## Elastic constant C13, formation energy and minimum optical phonon frequency of crystals that contain sulfur: calculated values

The elastic constant C13, formation energy and minimum optical phonon frequency of 12 crystals that contain sulfur have been calculated with MACE-MPA-0, using MACE. The results are collected in the following table.

\begin{tabular}{lrrrr}
\hline
crystal & structure & C13 (GPa) & formation energy (eV/atom) & min. optical phonon at Γ (cm⁻¹) \\
\hline
HfWS8 & P422 & -0.57 & -0.5221 & 97.99 \\
Zn8TeSe3S4 & P3m1 & 33.82 & -0.7095 & 23.89 \\
Sn7Se5S2 & R-3m & 42.58 & -0.4250 & 12.70 \\
SrMnS3 & P6\_3mc & 20.89 & -1.1106 & 13.32 \\
CuPtS2 & P-3m1 & 79.66 & -0.0625 & -64.56 \\
Cu5Se2S3 & R3m & 50.95 & -0.1715 & 34.39 \\
ZnPbS2 & R-3m & 51.75 & -0.4571 & -49.64 \\
BaRuSO2 & P4/mmm & 63.20 & -1.2767 & -144.10 \\
Cd3HgSeS3 & P3m1 & 32.15 & -0.5123 & 25.54 \\
SnSbPS6 & R3 & 22.89 & -0.0806 & 58.42 \\
CaIrSO2 & P4/mmm & 82.54 & -1.1263 & -333.16 \\
Gd2Se2S & P-6m2 & 11.22 & -1.7578 & -47.16 \\
\hline
\end{tabular}

A tendency is seen for the elastic constant C13 to fall as the minimum optical phonon frequency rises: a higher minimum optical phonon frequency mostly goes with a lower elastic constant C13. Against the trend, a higher minimum optical phonon frequency is found for Cu5Se2S3 than for Gd2Se2S (34.39 cm⁻¹ and -47.16 cm⁻¹), whereas the elastic constant C13 of Cu5Se2S3 is higher: 50.95 GPa, compared with 11.22 GPa. The lowest elastic constant C13 was calculated for HfWS8 and the highest for CaIrSO2, with values of -0.57 GPa and 82.54 GPa respectively.

The phonon frequencies are tabulated with imaginary frequencies given a negative sign. An imaginary frequency signals that the structure, as set up, is not stable.